Calculations with vdW-DF-C09, run in SIESTA, supply the densities of the 11 crystals that contain tin in the table. The mean atomic mass does not come from the calculations but follows directly from the formula.

```
crystal	structure	mean atomic mass (u)	density (g/cm³)
Ge5SnN8	Pm	42.42	5.362
Sr2Ca2GeSn	Pmn2_1	74.46	3.894
SnSe2	CdI2 type	92.22	6.020
Cd3Sn5Se8	Fmm2	97.66	6.079
TaPt2SnTe8	P2/m	142.55	8.562
GeSnO2	I4mm	55.83	5.818
GeSnO4	I-4m2	42.56	5.575
Ag9Sn5	P3m1	111.74	9.040
Ba2SnO4	I4/mmm	65.34	6.544
AuSn4	Ccce	134.36	8.711
CoCuSnBi	P3m1	112.54	10.083
```

- At the top of the range in density stands CoCuSnBi with 10.083 g/cm³. At the bottom stands Sr2Ca2GeSn with 3.894 g/cm³.
- A higher mean atomic mass usually goes with a higher density, although the trend is not strict.
- Sr2Ca2GeSn and GeSnO2 run against this trend: Sr2Ca2GeSn has the higher mean atomic mass (74.46 u against 55.83 u), yet its density is lower, 3.894 g/cm³ against 5.818 g/cm³.
- Although its atoms are heavier, Sr2Ca2GeSn is less dense than GeSnO2. The reason is the volume per atom, which is 31.746 Å³ for Sr2Ca2GeSn and 15.935 Å³ for GeSnO2.
- A mean density of 5.162 g/cm³ characterizes the 4 crystals that contain germanium, while the remaining crystals average 7.863 g/cm³.